## Comparison of defect formation energy and outward shift of the neighbours across point defects in crystals that contain silicon

Calculations with PET-OMAD-S in UPET gave the defect formation energy and outward shift of the neighbours of the 13 point defects in crystals that contain silicon shown below.

| crystal | crystal structure | defect | defect formation energy (eV) | mean outward shift of neighbours (Å) |
|---|---|---|---|---|
| SiC | P6_3mc | Si-on-C antisite (site 2 of 2), cell of 32 atoms | 5.0 | 0.24 |
| SiGe | Imm2 | Si vacancy (next to 2 Ge and 2 Si), −1% biaxial strain in the (001) plane, cell of 31 atoms | 2.3 | 0.18 |
| TaWSiC | C2/m | W-on-Si antisite, +1.2% biaxial strain in the (001) plane, cell of 24 atoms | 1.8 | 0.05 |
| NiPd2PtSi4 | Pm | Pd-on-Pt antisite (site 2 of 2), cell of 32 atoms | 0.2 | −0.01 |
| PdPtSiGe | Pm | Ge vacancy (next to 2 Pd, 4 Pt and 2 Si), cell of 31 atoms | 1.3 | −0.02 |
| W2MoSi6 | Fmmm | W vacancy, cell of 26 atoms | 3.5 | −0.02 |
| Si2Ge3Sn | P3m1 | Si-on-Ge antisite (next to 4 Ge), cell of 24 atoms | 0.1 | −0.04 |
| WSiGe | C2/m | W vacancy, cell of 35 atoms | 2.6 | −0.04 |
| TiNbSi4 | Amm2 | Ti vacancy, cell of 29 atoms | 2.6 | −0.09 |
| Si3Ge5 | Pmm2 | Ge vacancy (site 2 of 4), +0.75% biaxial strain in the (100) plane, cell of 31 atoms | 2.4 | −0.39 |
| SiGe2Pb | R3m | Ge vacancy (next to 3 Pb and 1 Si), cell of 27 atoms | 0.2 | −0.42 |
| Si3Ge4Sn | P-43m | Ge vacancy, cell of 31 atoms | 1.8 | −0.44 |
| Si | C2/m | Si vacancy (site 4 of 4), cell of 31 atoms | 2.5 | −0.52 |

The outward shift of the neighbours and the defect formation energy show no evident connection here. Of all entries, the Si-on-C antisite in SiC has the largest outward shift of the neighbours, at 0.24 Å. The Si vacancy in Si has the smallest, at −0.52 Å.

The defects carry no charge. Atoms removed or added are exchanged with the pure elements.